## Sheets that contain oxygen: energy above the bulk and mean nearest-neighbour distance

The energy above the bulk and mean nearest-neighbour distance in this table were calculated for 11 sheets that contain oxygen with SevenNet-0+D3(BJ). The calculations were run in SevenNet 0.13.0.

```json
[
  {"crystal": "AlGaO3", "form": "3 layers", "energy above the bulk (J/m²)": 1.221, "mean nearest-neighbour distance (Å)": 1.842},
  {"crystal": "CdI2O6", "form": "2 layers", "energy above the bulk (J/m²)": 0.863, "mean nearest-neighbour distance (Å)": 1.905},
  {"crystal": "HgSO4", "form": "2 layers", "energy above the bulk (J/m²)": 0.656, "mean nearest-neighbour distance (Å)": 1.610},
  {"crystal": "TeO2", "form": "2 layers", "energy above the bulk (J/m²)": 0.614, "mean nearest-neighbour distance (Å)": 1.945},
  {"crystal": "Ge2CO2", "form": "3 layers", "energy above the bulk (J/m²)": 0.498, "mean nearest-neighbour distance (Å)": 1.846},
  {"crystal": "Sb2Te2O", "form": "2 layers", "energy above the bulk (J/m²)": 0.456, "mean nearest-neighbour distance (Å)": 2.546},
  {"crystal": "V2O5", "form": "2 layers", "energy above the bulk (J/m²)": 0.412, "mean nearest-neighbour distance (Å)": 1.720},
  {"crystal": "Bi2BrClO2", "form": "2 layers", "energy above the bulk (J/m²)": 0.378, "mean nearest-neighbour distance (Å)": 2.589},
  {"crystal": "MgSn3O4", "form": "single layer", "energy above the bulk (J/m²)": 0.376, "mean nearest-neighbour distance (Å)": 2.100},
  {"crystal": "LaYI2O2", "form": "2 layers", "energy above the bulk (J/m²)": 0.365, "mean nearest-neighbour distance (Å)": 2.649},
  {"crystal": "LaBiI2O2", "form": "single layer", "energy above the bulk (J/m²)": 0.315, "mean nearest-neighbour distance (Å)": 2.726}
]
```

The mean nearest-neighbour distance is largest for LaBiI2O2 and smallest for HgSO4, with values of 2.726 Å and 1.610 Å. The energy above the bulk and the mean nearest-neighbour distance tend to move in opposite directions: a higher energy above the bulk usually comes with a smaller mean nearest-neighbour distance. Not every pair follows the pattern. For CdI2O6 and V2O5, the energies above the bulk are 0.863 J/m² and 0.412 J/m², so CdI2O6 has the higher energy above the bulk, yet the mean nearest-neighbour distances are 1.905 Å and 1.720 Å, and the mean nearest-neighbour distance of CdI2O6 is the larger one.